The defect formation energy and density of states near the Fermi level of 12 titanium vacancies in crystals that contain titanium are listed in the table below. All values were calculated at the PBE level with GPAW 26.7.0.

| crystal | crystal structure | defect | defect formation energy (eV) | DOS within 0.4 eV of the Fermi level (states/eV per atom) |
|---|---|---|---|---|
| Ti2Ta2NbC5 | C2/m | Ti vacancy, cell of 29 atoms | 5.766 | 0.26 |
| Hf2TiC3 | P-3m1 | Ti vacancy, cell of 23 atoms | 8.917 | 0.29 |
| ScTi3N4 | Pm-3m | Ti vacancy, cell of 31 atoms | 3.612 | 0.32 |
| ZrHfTi2N4 | I-4m2 | Ti vacancy (site 1 of 2), cell of 31 atoms | 2.404 | 0.36 |
| TiNb2CN2 | I4mm | Ti vacancy, cell of 29 atoms | 2.839 | 0.39 |
| HfTiN2 | P4/mmm | Ti vacancy, cell of 31 atoms | 2.270 | 0.40 |
| TiFe | CsCl type | Ti vacancy, cell of 31 atoms | 3.853 | 0.52 |
| Ti2N | P4_2/mnm | Ti vacancy, cell of 23 atoms | 3.658 | 0.63 |
| Ti8Si7Ge | P2/m | Ti vacancy (next to 8 Si and 4 Ti), cell of 31 atoms | 1.521 | 0.67 |
| TiCu | P4/nmm | Ti vacancy, cell of 31 atoms | 2.777 | 0.73 |
| ScTiCo4 | F-43m | Ti vacancy, cell of 23 atoms | 2.329 | 1.27 |
| Ti | hcp | Ti vacancy, +2.4% biaxial strain in the (0001) plane, cell of 35 atoms | 2.106 | 1.32 |

A higher defect formation energy is generally accompanied by a lower density of states near the Fermi level, although the trend is not strict. This tendency does not hold for the Ti vacancy in Ti2N and the Ti vacancy in ZrHfTi2N4. Although the Ti vacancy in Ti2N has the higher defect formation energy of the two (3.658 eV against 2.404 eV), its density of states near the Fermi level, 0.63 states/eV per atom, is higher than that of the Ti vacancy in ZrHfTi2N4, 0.36 states/eV per atom. A mean defect formation energy of 5.841 eV is obtained for the 3 crystals that contain carbon, and one of 2.726 eV for the remaining crystals. The defect formation energy ranges from 1.521 eV for the Ti vacancy in Ti8Si7Ge to 8.917 eV for the Ti vacancy in Hf2TiC3. The defects are considered in the neutral state, with energies given for exchange of atoms with the pure elements.